We report the maximum atomic spin moment and surface energy of 8 films that contain nickel. The values were obtained from PBE calculations in VASP.

| crystal | crystal structure | film | max. spin moment of an atom (μB) | surface energy (J/m²) |
|---|---|---|---|---|
| Mn2NiAu(110) | P4/mmm | 8.3 Å | 3.933 | 1.296 |
| MnFeNi2(100) | I-4m2 | 3.6 Å | 3.894 | 1.938 |
| MnNi2(110) | I4/mmm | 7.5 Å | 3.883 | 1.860 |
| Fe3CoNiPt(010) | Amm2 | 5.6 Å | 3.032 | 2.231 |
| Ga2NiSe4(101) | I-42m | 9.8 Å | 1.115 | 0.369 |
| Ni5Pt(110) | Pmmm | 6.3 Å | 0.787 | 1.761 |
| Ni3Pt(100) | C2/m | 8.5 Å | 0.767 | 1.760 |
| Al3CoNi2(010) | Cmmm | 18.4 Å | 0.355 | 1.578 |

In this table, the maximum atomic spin moment and the surface energy show no clear relation. Mn2NiAu(110) shows the largest maximum atomic spin moment, 3.933 μB. At the other end, Al3CoNi2(010) has the smallest maximum atomic spin moment, 0.355 μB.